Calculated mean nearest-neighbour distance, band gap and maximum zone-centre phonon frequency without LO shift for crystals of space group P2/m

13 crystals of space group P2/m. Columns: mean nearest-neighbour distance, band gap and maximum zone-centre phonon frequency without LO shift. Values calculated with PBEsol, run in VASP 6.6.1.

```
crystal     mean nearest-neighbour distance (Å)  band gap (eV)  max. phonon at Γ, no LO shift (cm⁻¹)
NaLaMg4Sb4                                2.922           0.49                                258.90
AuBiTe4                                   2.830           0.00                                162.16
TaNbW2                                    2.770           0.00                                248.63
TaNbMo2                                   2.741           0.00                                242.62
TiAl                                      2.711           0.00                                350.58
Ti2SiGe                                   2.602           0.00                                353.94
GaAlSb2                                   2.594           0.00                                371.60
FeRuS4                                    2.237           0.76                                479.47
YScGaInN4                                 2.211           0.20                                621.93
Al2GaInN4                                 2.085           1.37                                689.82
Hf2TiGeO8                                 1.957           2.13                                799.46
ScAlCu2O4                                 1.871           2.02                                718.93
SiGe3O8                                   1.840           2.20                                861.92
```

Averaged over the 3 crystals that contain oxygen, the band gap is 2.12 eV. Over the rest it is 0.28 eV. Where the maximum zone-centre phonon frequency without LO shift is higher, the band gap is mostly larger too. Exception: GaAlSb2 has the higher maximum zone-centre phonon frequency without LO shift (371.60 cm⁻¹ vs 258.90 cm⁻¹ for NaLaMg4Sb4), but its band gap is smaller (0.00 eV vs 0.49 eV).